Crystals that contain titanium: formation energy and volume per atom

The rows hold 12 crystals that contain titanium. Their formation energy and volume per atom are calculated values, obtained with PET-OMAD-S in UPET 0.3.1. Mean atomic masses follow from the formulas. They are not results of the calculations.

```
crystal     structure  mean atomic mass (u)  formation energy (eV/atom)  volume per atom (Å³)
HfTi2Si3         Cmmm                    60                     -0.5607                 15.25
Ti4Al3Mo           Cm                    46                     -0.2432                 15.77
ScTi2B6          R-3m                    23                     -1.0516                  8.82
TiTaNbN3         Amm2                    61                     -1.4698                 10.27
Hf2TiMoN4        P4mm                    70                     -1.5152                 10.62
TiWN2          P4/mmm                    65                     -0.9639                  9.62
TiRh          WC type                    75                     -0.5079                 14.58
Zr3TiN4          Imma                    47                     -1.9261                 11.24
TiGe         P6_3/mmc                    60                     -0.1244                 20.93
BaTiIr6Si4     P6/mmm                   121                     -0.5494                 16.15
Ti3MoN4         P-6m2                    37                     -1.4979                  9.48
TiTaC2          P-4m2                    63                     -0.1503                 13.37
```

The volume per atom ranges from 8.82 Å³ for ScTi2B6 to 20.93 Å³ for TiGe. Where the formation energy is higher, the volume per atom is mostly larger too. One exception is ScTi2B6. Its formation energy is higher than that of Zr3TiN4, -1.0516 eV/atom against -1.9261 eV/atom. Yet its volume per atom is smaller, 8.82 Å³ against 11.24 Å³. Of the crystals, 5 contain nitrogen. Their mean volume per atom is 10.25 Å³, against 14.98 Å³ for the others.

Whether each of these crystals can be made is not shown by such calculations. Some are purely hypothetical.